# Density and lattice parameter a of crystals of space group Pmc2_1 that contain phosphorus

For 9 crystals of space group Pmc2_1 that contain phosphorus, I calculated density and lattice parameter a with PET-MAD-S 1.6+D3(BJ) in UPET, and the table collects them. The column for mean atomic mass doesn't depend on the calculations at all, only on the formula.

| crystal | density (g/cm³) | a (Å) | mean atomic mass (u) |
|---|---|---|---|
| B2PN | 3.2 | 2.85 | 16.65 |
| Al2PN | 2.8 | 3.44 | 24.74 |
| Ga2PN | 5.0 | 3.48 | 46.11 |
| KGe3P3 | 3.3 | 3.64 | 49.99 |
| GaAlP2 | 3.3 | 3.84 | 39.66 |
| Ga2AsP | 4.8 | 3.89 | 61.34 |
| AlInP2 | 3.7 | 3.99 | 50.94 |
| GaInAsP | 5.1 | 4.05 | 72.61 |
| GaInSbP | 5.3 | 4.22 | 84.32 |

Crystals with a larger lattice parameter a mostly have a higher mean atomic mass as well, though not in every case. Against the tendency, GaAlP2 and Ga2PN stand the other way round in mean atomic mass: GaAlP2 has the larger lattice parameter a (3.84 Å vs. 3.48 Å), but a mean atomic mass of 39.66 u, which is lower than 46.11 u. If you take the 3 crystals that contain nitrogen, their lattice parameter a averages 3.26 Å, while the rest come to 3.94 Å.